For 16 crystals that contain barium, Young's modulus, minimum optical phonon frequency and volume per atom were calculated with LAMMPS at the rigid-ion Morse level, and the results are collected below.

| crystal | structure | Young's modulus (GPa) | min. optical phonon at Γ (cm⁻¹) | volume per atom (Å³) |
|---|---|---|---|---|
| BaSr2Ti3O9 | Cmmm | 233.45 | 94.4 | 12.323 |
| Ba2CaTi3O9 | Cmmm | 225.96 | 82.3 | 12.353 |
| Ba2SrTi3O9 | P-3m1 | 227.31 | 119.7 | 12.579 |
| BaTiAl2O6 | P2_1/m | 109.36 | -96.7 | 12.950 |
| BaZrAl2O6 | P2_1/c | 183.82 | 30.6 | 13.275 |
| BaSiO3 | Amm2 | 126.68 | 139.3 | 13.360 |
| Ba2TiSnO6 | Fm-3m | 223.55 | 125.4 | 13.399 |
| Ba2CaSn3O9 | Cmmm | 225.93 | -45.6 | 13.672 |
| BaCaZr2O6 | Cmcm | 232.85 | 67.1 | 13.976 |
| BaSnO3 | cubic perovskite | 230.68 | 140.4 | 14.041 |
| Ba3Zr2SnO9 | Cmmm | 250.45 | 93.0 | 14.534 |
| Ba4SrZr5O15 | Cmmm | 259.91 | 67.1 | 14.697 |
| Ba3Sn2O7 | I4/mmm | 150.57 | 65.1 | 15.412 |
| Ba3SrSn2O8 | Amm2 | 128.57 | 80.7 | 16.049 |
| Ba2SrO3 | P-3m1 | 82.96 | 80.5 | 19.451 |
| Ba4SrO5 | I4/m | 79.22 | 88.6 | 20.043 |

At 140.4 cm⁻¹, the minimum optical phonon frequency of BaSnO3 is the highest in the set, while BaTiAl2O6 comes lowest with -96.7 cm⁻¹. As far as this table goes, knowing the Young's modulus says little about the minimum optical phonon frequency.

Where the phonon table shows a negative frequency, the frequency is in fact imaginary. This indicates that the structure is not stable in its present form.